# Computed formation energy and maximum zone-centre phonon frequency without LO shift of crystals of space group P-6m2 that contain indium

I computed formation energy and maximum zone-centre phonon frequency without LO shift for 13 crystals of space group P-6m2 that contain indium with PET-MAD-S 1.6, using UPET. The results are in the table.

| crystal | formation energy (eV/atom) | max. phonon at Γ, no LO shift (cm⁻¹) |
|---|---|---|
| LiY6In | −0.09 | 294 |
| Al3In | 0.15 | 315 |
| InCuPd2 | −0.10 | 200 |
| In3Cd2Ag3 | 0.00 | 151 |
| In7Sn | 0.04 | 112 |
| Na8Al3InPb4 | −0.08 | 188 |
| InCu4Ge | 0.13 | 233 |
| Zn2In3Ag3 | 0.03 | 166 |
| InAg4Ge | 0.11 | 167 |
| InPd2Sb | −0.49 | 200 |
| NaIn2TlC2 | 0.76 | 534 |
| LiInAsCl | −0.53 | 297 |
| Sc3InN4 | −1.57 | 592 |

The formation energy ranges from −1.57 eV/atom for Sc3InN4 to 0.76 eV/atom for NaIn2TlC2. There is no obvious link between the maximum zone-centre phonon frequency without LO shift and the formation energy in these data.